Calculations with PBE+D3(BJ) in CP2K give the volume per atom, Fermi velocity and density for the 6 crystals of three elements in the table below. The mean atomic mass is fixed by the composition, so it is given here without any calculation.

```
crystal            volume per atom (Å³)  mean Fermi velocity (×10⁵ m/s)  mean atomic mass (u)  density (g/cm³)
Ca2LiGa (Heusler)                 25.14                           3.513                  39.2            2.589
Ca2LiIn (Heusler)                 27.59                           3.741                  50.5            3.038
Ca2LiTl (Heusler)                 27.45                           3.699                  72.9            4.408
LiBTe2 (P3m1)                     22.57                           3.775                  68.2            5.021
Ga2SbN (P-4m2)                    19.20                           6.365                  68.8            5.950
MgZn2Ag (Heusler)                 16.10                          13.075                  65.7            6.780
```

Of all the crystals in the table, MgZn2Ag has the highest Fermi velocity, 13.075 ×10⁵ m/s, and Ca2LiGa the lowest, 3.513 ×10⁵ m/s. Crystals with a higher density mostly have a higher Fermi velocity as well. Ca2LiTl and Ca2LiIn go against this. Although Ca2LiTl has the higher density of the two (4.408 g/cm³ and 3.038 g/cm³), its Fermi velocity of 3.699 ×10⁵ m/s is lower than the 3.741 ×10⁵ m/s of Ca2LiIn. Consider the series Ca2LiGa 3.513 ×10⁵ m/s, Ca2LiIn 3.741 ×10⁵ m/s, Ca2LiTl 3.699 ×10⁵ m/s. One element moves down its group, yet the Fermi velocity does not change in a single direction.